## Calculated surface energy and mean nearest-neighbour distance of films with (001) faces

Listed below are the surface energy and mean nearest-neighbour distance of 10 films with (001) faces. None of the values is taken from experiment: each was calculated with r2SCAN, with VASP used for the runs.

```
crystal,crystal structure,film,surface energy (J/m²),mean nearest-neighbour distance (Å)
In(001),bcc,9.3 Å,0.4,3.199
CaZnF4(001),I4_1/a,11.0 Å,0.6,1.982
YS(001),rock salt,16.4 Å,0.7,2.698
BaCuO2(001),Cmcm,6.0 Å,0.9,2.062
VO2(001),P4_2/mnm,5.6 Å,1.3,1.777
Al3Fe2(001),I4/mmm,7.1 Å,1.3,2.405
IrGe(001),Pnma,12.5 Å,1.6,2.463
PaC2(001),I4/mmm,6.1 Å,1.7,1.656
Cu6Ag(001),C2/m,17.2 Å,1.9,2.513
TaNi3(001),Pmmn,13.5 Å,2.8,2.482
```

When the surface energy is compared with the mean nearest-neighbour distance, no consistent pattern is found for these crystals. The mean nearest-neighbour distance ranges from 1.656 Å for PaC2(001) to 3.199 Å for In(001).